We calculated the maximum shift of a host atom, maximum atomic spin moment and gap between filled and empty levels of 7 chlorine vacancies at the r2SCAN level with VASP 6.6.1. The values are listed in the table below.

| crystal | crystal structure | defect | max. shift of a host atom (Å) | max. spin moment of an atom (μB) | gap between filled and empty levels (eV) |
|---|---|---|---|---|---|
| CsSrCl3 | Cmcm | Cl vacancy (5-fold site), cell of 29 atoms | 0.025 | 0.040 | 0.828 |
| CaCl2 | fluorite | Cl vacancy, cell of 23 atoms | 0.075 | 0.037 | 0.810 |
| KCl | rock salt | Cl vacancy, cell of 31 atoms | 0.017 | 0.011 | 0.690 |
| KNaCl2 | P4/mmm | Cl vacancy (next to 4 K and 2 Na), cell of 31 atoms | 0.160 | 0.013 | 0.549 |
| K5ICl4 | R-3m | Cl vacancy (site 1 of 2), cell of 29 atoms | 0.042 | 0.010 | 0.513 |
| KFeCl4 | P2_1/c | Cl vacancy (site 2 of 4), cell of 23 atoms | 1.464 | 3.903 | 0.172 |
| Rb2ZnNiCl6 | P-3m1 | Cl vacancy, cell of 29 atoms | 0.281 | 1.539 | 0.020 |

The maximum shift of a host atom and the gap between filled and empty levels are inversely correlated in this set: a larger maximum shift of a host atom is mostly accompanied by a smaller gap between filled and empty levels. A comparison of the Cl vacancy in CsSrCl3 and the Cl vacancy in KCl runs against this tendency. The Cl vacancy in CsSrCl3 has the larger maximum shift of a host atom of the two (0.025 Å against 0.017 Å), while its gap between filled and empty levels (0.828 eV) is larger than that of the Cl vacancy in KCl (0.690 eV). Across the table, the maximum shift of a host atom is largest for the Cl vacancy in KFeCl4 (1.464 Å) and smallest for the Cl vacancy in KCl (0.017 Å).